Calculations with r2SCAN in the unnamed plane-wave code gave the maximum zone-centre phonon frequency without LO shift and density of the 8 crystals that contain nitrogen listed here.

```
crystal    structure  max. phonon at Γ, no LO shift (cm⁻¹)  density (g/cm³)
ZrNbCN        I4_1md                                   628            7.417
Ca2H3NO6       P-62m                                  3832            2.774
AgPN2          I-42d                                  1099            6.280
Zr2TaSbN4      P-6m2                                   664            8.483
AlN         P6_3/mmc                                   704            3.505
AlW2N       P6_3/mmc                                   602           13.293
GaAlN2           R3m                                   726            4.751
Ti2NbCN2      I4/mmm                                   638            6.242
```

A higher maximum zone-centre phonon frequency without LO shift generally went together with a lower density. AgPN2 was an exception when compared with AlN. Its maximum zone-centre phonon frequency without LO shift was higher, 1099 cm⁻¹ against 704 cm⁻¹, and yet its density was higher, 6.280 g/cm³ against 3.505 g/cm³. The calculated density was highest for AlW2N (13.293 g/cm³) and lowest for Ca2H3NO6 (2.774 g/cm³).